Computed elastic constant C13 and elastic constant C11 of crystals of space group I-4m2 that contain phosphorus

We calculated elastic constant C13 and elastic constant C11 for 9 crystals of space group I-4m2 that contain phosphorus with GFN1-xTB in tblite 0.8.0, and the results are collected in the table below. The mean atomic mass in the table is not a calculated result. It follows directly from the formula.

| crystal | C13 (GPa) | mean atomic mass (u) | C11 (GPa) |
|---|---|---|---|
| AlIn4P5 | 58 | 64.1 | 111.0 |
| Al5As2P3 | 54 | 37.8 | 122.8 |
| Ga3As2P | 45 | 65.0 | 108.5 |
| Al5AsP4 | 53 | 33.4 | 125.2 |
| In3As2P | 50 | 87.5 | 84.2 |
| Al3As2P | 55 | 43.6 | 118.0 |
| Ga5As4P | 44 | 67.9 | 103.2 |
| AlGa2In2P5 | 58 | 55.1 | 120.1 |
| Ga2InAsP2 | 55 | 65.2 | 116.7 |

Sorting by elastic constant C11 mostly sorts by mean atomic mass in reverse: crystals with a higher elastic constant C11 generally show a lower mean atomic mass. The trend breaks for AlGa2In2P5 and Al3As2P. With 120.1 GPa against 118.0 GPa, the elastic constant C11 of AlGa2In2P5 is higher, while its mean atomic mass of 55.1 u is higher than the 43.6 u of Al3As2P. Taking the 5 crystals that contain aluminium as one group, their mean elastic constant C11 is 119.4 GPa, while the rest of the table averages 103.2 GPa.